**Electron affinity, band gap and ionisation energy in films with (100) faces**

This entry lists 6 films with (100) faces together with their electron affinity, band gap and ionisation energy, which I obtained from RPBE calculations in SIESTA. The crystal structures were relaxed beforehand with PBEsol, not with the method used here.

```
crystal,crystal structure,film,electron affinity (eV),band gap (eV),ionisation energy (eV)
KAg2SbTe4(100),I-42m,11.0 Å,3.947,0.538,4.49
Si2Ge3Sn(100),I-4m2,"6.1 Å, H-capped",3.186,1.184,4.37
SiO2(100),P2_1,13.1 Å,4.678,1.669,6.35
Nb2O5(100),C2/m,12.9 Å,4.242,1.156,5.40
YSc2InN4(100),I-4m2,4.6 Å,2.015,1.127,3.14
ZrO2(100),P4_2/nmc,5.4 Å,1.745,2.570,4.32
```

In this set the band gap is smallest for KAg2SbTe4(100) (0.538 eV) and largest for ZrO2(100) (2.570 eV). There is no clear tendency linking the electron affinity to the band gap among these crystals. Averaged over the 3 crystals that contain oxygen, the band gap is 1.798 eV. For the rest it is 0.950 eV.